Band gaps for a set of crystals that contain selenium

The entries in the table are the band gaps of 7 crystals that contain selenium, computed with G0W0@PBE in VASP. The crystal structures used here had been relaxed beforehand with PBEsol. The mean atomic mass in the table is not a result of the calculations but follows directly from the chemical formula.

| crystal | structure | band gap (eV) | mean atomic mass (u) |
|---|---|---|---|
| CdPb2SeS2 | P-3m1 | 0.99 | 112 |
| Cd2TeSe | R3m | 0.86 | 108 |
| Mg2Hg2Se3S | Fmm2 | 1.36 | 90 |
| Ga4TeSeS2 | Pm | 2.08 | 69 |
| SrMgSe2 | R-3m | 3.45 | 67 |
| BaLi4Se2I2 | P4/mmm | 3.05 | 64 |
| Ca4SbAsSe | P3m1 | 1.82 | 62 |

The largest band gap in the table belongs to SrMgSe2 (3.45 eV), the smallest to Cd2TeSe (0.86 eV). On the whole, the mean atomic mass is lower where the band gap is larger. SrMgSe2 and Ca4SbAsSe show that the rule can fail. The band gap is larger for SrMgSe2 (3.45 eV) than for Ca4SbAsSe (1.82 eV), whereas the mean atomic mass is higher for SrMgSe2 (67 u) than for Ca4SbAsSe (62 u).